Listed below are the formation energy and density of states near the Fermi level of 8 crystals that contain tungsten. All values were obtained from r2SCAN+D3(BJ) calculations in VASP.

\begin{tabular}{lrr}
\hline
crystal & formation energy (eV/atom) & DOS within 0.2 eV of the Fermi level (states/eV per atom) \\
\hline
NbWTe2S2 (Cm) & -0.68 & 0.606 \\
WSnTeS3 (P3m1) & -0.30 & 0.535 \\
NbWTe4 (Cm) & -0.30 & 0.465 \\
NbWSe4 (Cm) & -0.79 & 0.447 \\
NbWS4 (Cm) & -1.12 & 0.395 \\
TaWS4 (P-6m2) & -1.10 & 0.387 \\
NbW2S6 (Cm) & -1.08 & 0.305 \\
HfWSe3S (P3m1) & -1.01 & 0.203 \\
\hline
\end{tabular}

In general, the formation energy is higher where the density of states near the Fermi level is higher. Although the density of states near the Fermi level of NbWS4 (0.395 states/eV per atom) is higher than that of HfWSe3S (0.203 states/eV per atom), the formation energy of NbWS4 (−1.12 eV/atom) is lower than that of HfWSe3S (−1.01 eV/atom).

Grouping the table by whether the crystals contain tellurium gives a mean density of states near the Fermi level of 0.535 states/eV per atom for those 3 crystals and 0.347 states/eV per atom for the others. In the series NbWS4 0.395 states/eV per atom, NbWSe4 0.447 states/eV per atom, NbWTe4 0.465 states/eV per atom, one element is replaced by the next member down its group, and the density of states near the Fermi level increases at each step.